## Table: minimum direct gaps, crystals of space group R3m that contain selenium

Table of minimum direct gaps, calculated with r2SCAN0 in VASP 6.6.1, covering 9 crystals of space group R3m that contain selenium. The crystal structures used here come from relaxations done with PBEsol. The mean atomic mass is not a calculated result but follows from the formula.

| crystal | mean atomic mass (u) | minimum direct gap (eV) |
|---|---|---|
| SnPb4Te4Se | 153.7 | 1.354 |
| CdHg4Se5 | 131.0 | 0.932 |
| CdHgTeSe | 129.9 | 1.268 |
| Hg5SeS4 | 121.0 | 0.820 |
| MgPbTeSe | 109.5 | 2.304 |
| MgHgTeSe | 107.9 | 1.922 |
| TaCu3Te3Se | 104.2 | 3.186 |
| Zn5SeS4 | 53.4 | 3.848 |
| Mg5SeS4 | 32.9 | 4.859 |

Range of minimum direct gap: from 0.820 eV for Hg5SeS4 up to 4.859 eV for Mg5SeS4. On the whole, crystals with a larger minimum direct gap have a lower mean atomic mass, though not without exception. Compare SnPb4Te4Se with Hg5SeS4: SnPb4Te4Se has the larger minimum direct gap (1.354 eV against 0.820 eV) but the higher mean atomic mass (153.7 u against 121.0 u). The 4 crystals that contain mercury have a mean minimum direct gap of 1.236 eV, the others one of 3.110 eV.